### Outward shift of the neighbours, defect formation energy and maximum shift of a host atom for a set of point defects in crystals that contain tellurium

Calculated outward shift of the neighbours, defect formation energy and maximum shift of a host atom are given for 11 point defects in crystals that contain tellurium, using PBEsol as implemented in VASP.

| crystal | crystal structure | defect | mean outward shift of neighbours (Å) | defect formation energy (eV) | max. shift of a host atom (Å) |
|---|---|---|---|---|---|
| ZnTe | wurtzite | Zn-on-Te antisite, cell of 36 atoms | -0.09 | 4.270 | 0.11 |
| ZnCd2Te2S | P3m1 | Te-on-Cd antisite (next to 3 S and 1 Te), cell of 24 atoms | 0.13 | 2.637 | 0.18 |
| Zn2TeSe | R3m | Zn vacancy (next to 3 Se and 1 Te), cell of 27 atoms | -0.09 | 2.355 | 0.27 |
| Cd3Hg3TeSe5 | P3m1 | Se vacancy (site 3 of 5), cell of 35 atoms | -0.20 | 2.235 | 1.58 |
| Pb2TeO5 | C2/c | Te-on-Pb antisite, cell of 32 atoms | 0.02 | 2.138 | 0.50 |
| ZrTe | WC type | Te-on-Zr antisite, cell of 36 atoms | 0.13 | 2.111 | 0.41 |
| Pb2TeSe | Cm | Pb vacancy (site 6 of 6), cell of 23 atoms | 0.00 | 2.063 | 0.28 |
| CdSnTeSe | R3m | Te vacancy, cell of 27 atoms | -0.16 | 1.654 | 0.48 |
| PtTeSe | P2_1/m | Se-on-Pt antisite, cell of 24 atoms | 0.17 | 1.436 | 0.32 |
| SnPb4Te5 | C2/m | Sn-on-Pb antisite (site 1 of 2), cell of 30 atoms | -0.05 | 0.199 | 0.06 |
| Sc2Te2Se | – | Se-on-Te antisite (6-fold site), sheet, cell of 35 atoms | -0.11 | -0.696 | 0.12 |

With 1.58 Å, the maximum shift of a host atom of the Se vacancy in Cd3Hg3TeSe5 is the largest in the set. At the other end, the Sn-on-Pb antisite in SnPb4Te5 has 0.06 Å. Within this table, defect formation energy gives little indication of maximum shift of a host atom. Crystals that contain cadmium (3 in total) have a mean maximum shift of a host atom of 0.75 Å, against 0.26 Å for the others.

Defect energies are for neutral defects, with atoms exchanged with the pure elements.